# Values of minimum direct gaps in crystals with the zinc-blende structure

What follows is a table of minimum direct gaps for 8 crystals with the zinc-blende structure, computed with HSE06 in the unnamed plane-wave code. For the crystal structures, a relaxation with another method, r2SCAN, was done first. The mean atomic mass column did not need any calculation, since it comes straight from the chemical formula.

| crystal | minimum direct gap (eV) | mean atomic mass (u) |
|---|---|---|
| AlAs | 2.884 | 51 |
| AlSb | 2.247 | 74 |
| AlP | 4.184 | 29 |
| BP | 4.339 | 21 |
| GaN | 3.001 | 42 |
| GaAs | 1.348 | 72 |
| AlN | 5.548 | 20 |
| BAs | 4.106 | 43 |

- On the whole, the minimum direct gap goes down as the mean atomic mass goes up: where the mean atomic mass is higher, the minimum direct gap is mostly smaller.
- An example that does not fit is AlSb, whose mean atomic mass of 74 u is higher than the 72 u of GaAs, while its minimum direct gap, at 2.247 eV, is larger than the 1.348 eV of GaAs.
- Take BAs 4.106 eV, AlAs 2.884 eV, GaAs 1.348 eV. Only one element is replaced each time, by the next one down the same group, and the minimum direct gap goes down at each step.
- AlN has the largest minimum direct gap in the table, at 5.548 eV. The smallest minimum direct gap belongs to GaAs, at 1.348 eV.